# Computed values for crystals of space group Pmm2: density, minimum optical phonon frequency and maximum zone-centre phonon frequency without LO shift

This table gives calculated values of the density, minimum optical phonon frequency and maximum zone-centre phonon frequency without LO shift for 10 crystals of space group Pmm2. The calculations were carried out with PBEsol in the unnamed plane-wave code.

\begin{tabular}{lrrr}
\hline
crystal & density (g/cm³) & min. optical phonon at Γ (cm⁻¹) & max. phonon at Γ, no LO shift (cm⁻¹) \\
\hline
Al3InN4 & 4.52 & 138.3 & 732.34 \\
Ca2In2O5 & 4.67 & 78.3 & 711.90 \\
Al2In2P3N & 4.10 & 65.3 & 640.85 \\
Ti2VMoSi4 & 5.23 & 120.1 & 435.52 \\
Ti2NbMoSi4 & 5.55 & 77.4 & 426.43 \\
Ti2TaMoSi4 & 6.83 & 82.3 & 421.59 \\
Al5GaAs6 & 3.97 & 59.7 & 377.83 \\
Al3InAs4 & 4.28 & 58.5 & 369.08 \\
Zn3CdS4 & 4.43 & 56.9 & 331.76 \\
CdHgTeSe & 6.88 & 23.2 & 170.03 \\
\hline
\end{tabular}

Crystals with a higher minimum optical phonon frequency tend to have a higher maximum zone-centre phonon frequency without LO shift as well, although the relation is not strict. A case that does not fit is that of Ti2TaMoSi4 and Al2In2P3N. The minimum optical phonon frequency is 82.3 cm⁻¹ for Ti2TaMoSi4 and 65.3 cm⁻¹ for Al2In2P3N, and the maximum zone-centre phonon frequency without LO shift is 421.59 cm⁻¹ and 640.85 cm⁻¹, so the crystal with the higher minimum optical phonon frequency here has the lower maximum zone-centre phonon frequency without LO shift. Likewise, Ti2VMoSi4 has a higher minimum optical phonon frequency than Ca2In2O5 (120.1 cm⁻¹ and 78.3 cm⁻¹, respectively), and yet its maximum zone-centre phonon frequency without LO shift is lower, with 435.52 cm⁻¹ compared with 711.90 cm⁻¹. Although Ca2In2O5 and Ti2NbMoSi4 are almost equal in minimum optical phonon frequency, at 78.3 cm⁻¹ and 77.4 cm⁻¹, their maximum zone-centre phonon frequency without LO shift differs markedly: 711.90 cm⁻¹ against 426.43 cm⁻¹. The minimum optical phonon frequency ranges from 23.2 cm⁻¹ for CdHgTeSe to 138.3 cm⁻¹ for Al3InN4. The series Ti2VMoSi4 120.1 cm⁻¹, Ti2NbMoSi4 77.4 cm⁻¹, Ti2TaMoSi4 82.3 cm⁻¹ differs only in one element, taken from successive rows of the same group, and its minimum optical phonon frequency changes direction along the way.